The table below gives the band gap and effective hole mass of 6 crystals that contain sulfur, calculated with revTPSS in VASP. Structural relaxation was done beforehand, with r2SCAN+D3(BJ). Mean atomic masses are derived from the formulas and are not outputs of the calculations.

| crystal | structure | mean atomic mass (u) | band gap (eV) | hole mass (mₑ) |
|---|---|---|---|---|
| Zr2Se3S | Cm | 75.24 | 0.47 | 0.363 |
| WS2 | R3m | 82.65 | 1.05 | 0.660 |
| W2Mo2TeSe4S3 | Pm | 91.60 | 0.76 | 0.972 |
| WMoTeSe2S | Pm | 99.57 | 0.74 | 1.048 |
| W4Se5S3 | P3m1 | 102.20 | 0.70 | 0.833 |
| W2Mo2Te3Se4S | Pm | 107.53 | 0.70 | 1.177 |

At 1.05 eV, the band gap of WS2 is the largest in the set. At the other end is Zr2Se3S, with 0.47 eV. Across these entries, the mean atomic mass and the band gap vary without an evident pattern between them.